This table covers 15 crystals that contain sulfur. It shows elastic constant C44 and formation energy. Each value is a SevenNet-l3i5 result from SevenNet.

| crystal | structure | C44 (GPa) | formation energy (eV/atom) |
|---|---|---|---|
| FeCu3S4 | P-43m | 10 | -0.2847 |
| Hg2SeS | P6_3mc | 11 | -0.1675 |
| Cd5Te2Se2S | R3m | 11 | -0.5457 |
| Cd2HgSeS2 | P3m1 | 13 | -0.4733 |
| Ti2FeS4 | spinel | 16 | -1.0602 |
| PbS | rock salt | 16 | -0.5448 |
| CdPbSeS | R3m | 20 | -0.5196 |
| RbLaZr2S6 | P4/mmm | 20 | -1.5713 |
| Zr4SeS7 | R3m | 21 | -1.4880 |
| MgPbSeS | P4/mmm | 22 | -0.7693 |
| LiHf4CuS8 | F-43m | 24 | -1.4390 |
| Zn3Te2S | I-4m2 | 32 | -0.5488 |
| Mg5TeS4 | I4/m | 38 | -1.2400 |
| Gd8SeS3O8 | P-3m1 | 58 | -3.1304 |
| Al4CSN2 | I-42m | 102 | -0.8991 |

Formation energy and elastic constant C44 tend to move in opposite directions. Where the formation energy is higher, the elastic constant C44 is mostly lower. Not every crystal fits. Al4CSN2 has a higher formation energy than RbLaZr2S6 (-0.8991 eV/atom against -1.5713 eV/atom), but a higher elastic constant C44 (102 GPa against 20 GPa).